Each row gives the calculated volume per atom and density of states near the Fermi level of one of 11 crystals of three elements (PBEsol, VASP).

| crystal | volume per atom (Å³) | DOS within 0.2 eV of the Fermi level (states/eV per atom) |
|---|---|---|
| Li2MgCd (P6_3/mmc) | 20.774 | 0.46 |
| AgAuSn (R3m) | 19.747 | 0.33 |
| YGa5Co (P4/mmm) | 16.593 | 0.27 |
| Ni3Ag2Sn2 (Cm) | 16.227 | 0.61 |
| TiTaMo2 (P4/mmm) | 15.847 | 1.21 |
| CoRu2Sn (Heusler) | 14.265 | 1.62 |
| Al3Ni2Pt (Fmm2) | 13.303 | 0.40 |
| FeNiSi4 (R-3m) | 12.734 | 0.41 |
| HfTa4C5 (R-3m) | 11.183 | 0.27 |
| CrSnO3 (R3c) | 11.007 | 0.46 |
| MgCuO2 (P-6m2) | 10.788 | 0.45 |

No clear link between density of states near the Fermi level and volume per atom appears in these values.